## Mean nearest-neighbour distance and formation energy calculated for crystals that contain barium

For 6 crystals that contain barium, the mean nearest-neighbour distance and formation energy were computed at the PET-OMAD-S level with UPET. The results are collected in the table. No calculation is required for the mean atomic mass, which is determined by the formula.

```
crystal        structure  mean atomic mass (u)  mean nearest-neighbour distance (Å)  formation energy (eV/atom)
BaSi2               R-3m                  64.5                                 2.76                       -0.29
Ba3Ge2Pb7           C2/m                 167.3                                 3.17                       -0.36
Ba2SrAl3Ge3H3         R3                  55.3                                 2.14                       -0.55
BaHgPb              C2/m                 181.7                                 3.18                       -0.56
Ba2AgSb          Heusler                 126.1                                 3.55                       -0.67
BaCuP           P6_3/mmc                  77.3                                 2.69                       -0.76
```

Where the mean nearest-neighbour distance is larger, the mean atomic mass is, as a rule, higher too. This tendency is not followed by BaSi2 and BaCuP. Although BaSi2 has the larger mean nearest-neighbour distance (2.76 Å against 2.69 Å), its mean atomic mass is lower (64.5 u against 77.3 u). Among the crystals listed, Ba2AgSb has the largest mean nearest-neighbour distance, at 3.55 Å, and Ba2SrAl3Ge3H3 the smallest, at 2.14 Å.